Results on ionisation energy, band gap and electron affinity for single layers

Calculations with VASP at the HSE06 level have now been completed for 10 single layers, and the table gives their ionisation energy, band gap and electron affinity. All structures come from an earlier relaxation with PBE.

```
crystal        ionisation energy (eV)  band gap (eV)  electron affinity (eV)
GePbO2                           5.16           3.25                     1.9
TiCl3                            6.94           2.60                     4.3
Bi2Sb2Te3SeS2                    5.67           1.00                     4.7
Cu2ReBr6                         6.74           1.93                     4.8
GaAgBr4                          7.11           2.64                     4.5
Sr3CaCd4Br16                     8.23           4.45                     3.8
CuI                              5.71           3.44                     2.3
Zn3GeTeSe2S                      5.51           2.08                     3.4
ZrHfTiSe6                        5.87           0.90                     5.0
TiS3                             5.83           1.15                     4.7
```

In general, the electron affinity is smaller where the band gap is larger, with some exceptions. For GaAgBr4 and Zn3GeTeSe2S, things go the other way: GaAgBr4 leads in band gap with 2.64 eV against 2.08 eV, but its electron affinity is larger, at 4.5 eV compared with 3.4 eV. The largest band gap in the table belongs to Sr3CaCd4Br16, at 4.45 eV, and the smallest to ZrHfTiSe6, at 0.90 eV. Of the crystals listed, 3 contain selenium. Their mean band gap is 1.33 eV, while the remaining ones average 2.78 eV.